## Crystals that contain zinc, calculated density and mean nearest-neighbour distance

Calculated values (PET-OMat-S, UPET) of the density and mean nearest-neighbour distance are tabulated for 12 crystals that contain zinc. Values of mean atomic mass follow directly from the chemical formula.

| crystal | structure | density (g/cm³) | mean atomic mass (u) | mean nearest-neighbour distance (Å) |
|---|---|---|---|---|
| MgZn4Te5 | R3m | 5.02 | 92 | 2.6868 |
| ZnCo | WC type | 8.43 | 62 | 2.5730 |
| Zn3Pt3Bi2 | Pmm2 | 13.08 | 150 | 2.6715 |
| NaZnO4 | P2/m | 3.71 | 25 | 1.6942 |
| ZnAlPt6 | P4/mmm | 17.39 | 158 | 2.7591 |
| MgZnCd2Se4 | Imm2 | 4.75 | 79 | 2.5708 |
| Ca3Zn6BiAs3P2 | P31m | 5.11 | 67 | 2.6047 |
| ZnCu2PbTe4 | I-42m | 6.26 | 114 | 2.6494 |
| TaMn3Zn4 | Cmmm | 8.86 | 76 | 2.6313 |
| HgZnTe2 | P3m1 | 6.53 | 130 | 2.7349 |
| BaZn2 | Imma | 5.19 | 89 | 2.8936 |
| Zn5TeS4 | I-4m2 | 4.42 | 58 | 2.4036 |

A tendency is seen for the mean atomic mass to be higher in crystals whose density is higher. ZnCo and MgZn4Te5 run against this. ZnCo has the higher density (8.43 g/cm³ against 5.02 g/cm³), but its mean atomic mass, 62 u, is lower than the 92 u of MgZn4Te5. MgZn4Te5 has the heavier atoms but is the less dense of the two, because its atoms take up more room: a volume per atom of 30.53 Å³ against 12.24 Å³ for ZnCo. Density is the mean atomic mass divided by the volume per atom, so this accounts for the difference. The highest density in the table is found for ZnAlPt6 (17.39 g/cm³), the lowest for NaZnO4 (3.71 g/cm³).